# Computed maximum zone-centre phonon frequency without LO shift, minimum optical phonon frequency, minimum direct gap and mean nearest-neighbour distance for crystals of two elements

The table below lists the maximum zone-centre phonon frequency without LO shift, minimum optical phonon frequency, minimum direct gap and mean nearest-neighbour distance of 10 crystals of two elements, all of which were calculated with vdW-DF-cx in VASP.

```
crystal            max. phonon at Γ, no LO shift (cm⁻¹)  min. optical phonon at Γ (cm⁻¹)  minimum direct gap (eV)  mean nearest-neighbour distance (Å)
MgTe (wurtzite)                                     262                             35.4                     2.48                                 2.80
MgSe (wurtzite)                                     290                             53.0                     2.62                                 2.58
WSe2 (P6_3/mmc)                                     304                             24.1                     1.57                                 2.54
ZrS2 (CdI2 type)                                    325                            159.1                     1.45                                 2.56
MgS (wurtzite)                                      337                             84.5                     3.43                                 2.45
SiSn (wurtzite)                                     344                             41.7                     0.15                                 2.61
SiGe (wurtzite)                                     403                             63.8                     0.40                                 2.41
SiSe2 (CdI2 type)                                   461                            129.0                     1.11                                 2.48
SiS2 (CdI2 type)                                    566                            231.7                     1.96                                 2.31
SiO2 (CdI2 type)                                    834                            545.1                     6.47                                 1.80
```

Crystals with a higher minimum optical phonon frequency tend to have a higher maximum zone-centre phonon frequency without LO shift as well, although the trend is not strict. An exception to the trend appears when ZrS2 is compared with SiGe. The minimum optical phonon frequency of ZrS2, 159.1 cm⁻¹, is higher than that of SiGe, 63.8 cm⁻¹, and still its maximum zone-centre phonon frequency without LO shift is lower, 325 cm⁻¹ against 403 cm⁻¹. The minimum optical phonon frequency decreases steadily along SiO2 545.1 cm⁻¹, SiS2 231.7 cm⁻¹, SiSe2 129.0 cm⁻¹, a series in which one element descends through its group while the rest of the formula is kept.